This table gathers calculated values of change in volume per atom and distance to the site's neighbours for 12 point defects in crystals that contain zinc. The calculations used r2SCAN and were run in the unnamed plane-wave code.

```
crystal        crystal structure                                           defect  change in volume (%)  mean distance to neighbours (Å)
Ac2ZnPb                  Heusler                       La-doped, cell of 32 atoms                −0.695                             3.46
Mg2Zn3S5                     R3m                                           20% Br                 9.332                             2.81
MgZnTe2                      R3m                       Ga-doped, cell of 32 atoms                 1.255                             2.80
Zn3CdHg4Te8                  R3m                       Au-doped, cell of 48 atoms                −0.832                             2.71
Zn2NiCu                     Pmmm  25% Co, −2.4% biaxial strain in the (010) plane                −0.846                             2.56
ZnSnAs2                    I-42d                       Ag-doped, cell of 32 atoms                 0.681                             2.54
ZnS                       P6_3mc                                         4.17% Pt                 0.186                             2.37
Zn4SeS3                      R3m                       Cu-doped, cell of 32 atoms                −0.674                             2.31
Zn3Hg3Te2Se3S               P31m                        B-doped, cell of 36 atoms                −1.273                             2.21
Cu2ZnSnS4                    I-4                                         12.5% Si                −1.217                             2.17
InGaZnO4                     R3m                       Mn-doped, cell of 28 atoms                 0.837                             2.05
ZnSiN2                     I-42d                       Ga-doped, cell of 40 atoms                 0.958                             2.00
```

No clear trend links the change in volume per atom to the distance to the site's neighbours within this table. At the two ends of the change in volume per atom range sit Mg2Zn3S5 with 20% Br, with 9.332 %, and B-doped Zn3Hg3Te2Se3S, with −1.273 %.